## Volume per atom and density for crystals that contain phosphorus

This table holds calculated volume per atom and density for 10 crystals that contain phosphorus. The method is PBEsol, and the program is Quantum ESPRESSO. The mean atomic mass is derived from the formula alone.

| crystal | structure | volume per atom (Å³) | density (g/cm³) | mean atomic mass (u) |
|---|---|---|---|---|
| AlTlPt4P3I3 | P3m1 | 21.43 | 9.592 | 124 |
| CuPd5As2P2 | Fmm2 | 17.44 | 7.689 | 81 |
| Ga2In4As3P3 | P3m1 | 24.98 | 5.077 | 76 |
| Ga2In2SbP3 | Amm2 | 24.66 | 4.913 | 73 |
| Ga2InP3 | I-4m2 | 21.79 | 4.409 | 58 |
| Ga4AsP3 | Amm2 | 20.72 | 4.474 | 56 |
| AlGa2InP4 | P-42m | 21.40 | 3.930 | 51 |
| Al2InBP4 | P3m1 | 19.31 | 3.262 | 38 |
| AlB2P3 | P3m1 | 14.15 | 2.768 | 24 |
| AlBPN | I2_12_12_1 | 11.17 | 3.077 | 21 |

Crystals with a higher density mostly have a higher mean atomic mass as well. Compare Ga4AsP3 with Ga2InP3. With 4.474 g/cm³, Ga4AsP3 has the higher density (against 4.409 g/cm³), yet its mean atomic mass of 56 u is lower than the 58 u of Ga2InP3. Mean atomic mass in u, divided by volume per atom in Å³ and multiplied by 1.6605, gives the density in g/cm³. The highest density belongs to AlTlPt4P3I3 (9.592 g/cm³), the lowest to AlB2P3 (2.768 g/cm³). Averaged over the 3 crystals that contain boron, the density is 3.036 g/cm³. Over the remaining crystals it is 5.726 g/cm³.